The table below lists the minimum direct gaps of 8 crystals of three elements, calculated with r2SCAN+rVV10 in VASP. Before these calculations, all structures had been relaxed with rev-vdW-DF2. The mean atomic mass column is taken from the formula rather than from the calculations.

```
crystal    structure  minimum direct gap (eV)  mean atomic mass (u)
Sn2TeSe         C2/m                      0.4                   111
Sn2SeS        P2_1/m                      1.0                    87
Ge2Sb2Se5      P-3m1                      0.2                    87
HfSnS4         P-3m1                      2.0                    71
WMo2S6          P3m1                      1.6                    63
ZrWO5         Pmc2_1                      1.4                    51
MgZnO2          P4mm                      2.0                    30
MgIn2H8        P-3m1                      4.0                    24
```

There is a broad tendency for a higher mean atomic mass to go with a smaller minimum direct gap. For HfSnS4 and ZrWO5 the pattern is reversed: HfSnS4 has the higher mean atomic mass (71 u vs 51 u) but the larger minimum direct gap (2.0 eV vs 1.4 eV). For the 3 entries that contain selenium, the mean minimum direct gap comes to 0.5 eV. For all other entries it is 2.2 eV.